# Calculated maximum atomic spin moment and substitution energy of arsenic-doped crystals

This table collects the maximum atomic spin moment and substitution energy of 11 arsenic-doped crystals. The values come from PBE calculations carried out in GPAW.

<table>
<tr><th>crystal</th><th>crystal structure</th><th>defect</th><th>max. spin moment of an atom (μB)</th><th>substitution energy (eV)</th></tr>
<tr><td>ZnCdO2</td><td>R3m</td><td>As-doped, cell of 28 atoms</td><td>0.238</td><td>4.328</td></tr>
<tr><td>CsLi3S2</td><td>P-3m1</td><td>As-doped, cell of 36 atoms</td><td>0.269</td><td>3.110</td></tr>
<tr><td>Li2Se</td><td>antifluorite</td><td>As-doped, cell of 48 atoms</td><td>0.214</td><td>3.049</td></tr>
<tr><td>BaMgSe2</td><td>R-3m</td><td>As-doped, cell of 28 atoms</td><td>0.226</td><td>2.494</td></tr>
<tr><td>KLiTe</td><td>P4/nmm</td><td>As-doped, −1% biaxial strain in the (001) plane, cell of 24 atoms</td><td>0.220</td><td>2.421</td></tr>
<tr><td>LiGaS2</td><td>I-42d</td><td>As-doped, cell of 32 atoms</td><td>0.290</td><td>2.387</td></tr>
<tr><td>Li2CdSnS4</td><td>Pmn2_1</td><td>As-doped, cell of 32 atoms</td><td>0.290</td><td>2.171</td></tr>
<tr><td>Li3SbTe4</td><td>P-43m</td><td>As-doped, cell of 32 atoms</td><td>0.241</td><td>1.673</td></tr>
<tr><td>MnS</td><td>rock salt</td><td>As-doped, cell of 32 atoms</td><td>3.986</td><td>0.915</td></tr>
<tr><td>S</td><td>P3_221</td><td>As-doped, cell of 27 atoms</td><td>0.278</td><td>0.460</td></tr>
<tr><td>V6GaSi</td><td>Pm-3</td><td>As-doped, cell of 32 atoms</td><td>0.132</td><td>0.037</td></tr>
</table>

Within this set, the maximum atomic spin moment does not follow the substitution energy in any recognizable way. As-doped ZnCdO2 shows the highest substitution energy of the set, 4.328 eV, and As-doped V6GaSi the lowest, 0.037 eV.